# Calculated maximum atomic spin moment and lattice parameter a for crystals with the Heusler structure

The maximum atomic spin moment and lattice parameter a of 8 crystals with the Heusler structure follow. They were calculated with VASP, using TPSS.

```
crystal	max. spin moment of an atom (μB)	a (Å)
HfVFe2	0.87	5.9822
MnNi2Sn	3.58	5.9869
MnAg2Sn	3.98	6.6117
MnAlCu2	3.45	5.8719
MnGaPd2	3.85	6.1410
MnRh2Sn	3.82	6.2427
MnAlNi2	3.39	5.7393
MnGaCo2	2.65	5.6565
```

- There is a positive tendency. Where the maximum atomic spin moment is larger, the lattice parameter a is mostly larger too.
- Not every pair fits. For MnAlNi2 the maximum atomic spin moment is 3.39 μB and the lattice parameter a is 5.7393 Å. For HfVFe2 they are 0.87 μB and 5.9822 Å. The lattice parameter a of MnAlNi2 is smaller, although its maximum atomic spin moment is larger.
- The maximum atomic spin moment ranges from 0.87 μB for HfVFe2 to 3.98 μB for MnAg2Sn.
- Of the crystals listed, 3 contain tin. Mean maximum atomic spin moment: 3.79 μB. Mean for the remainder: 2.84 μB.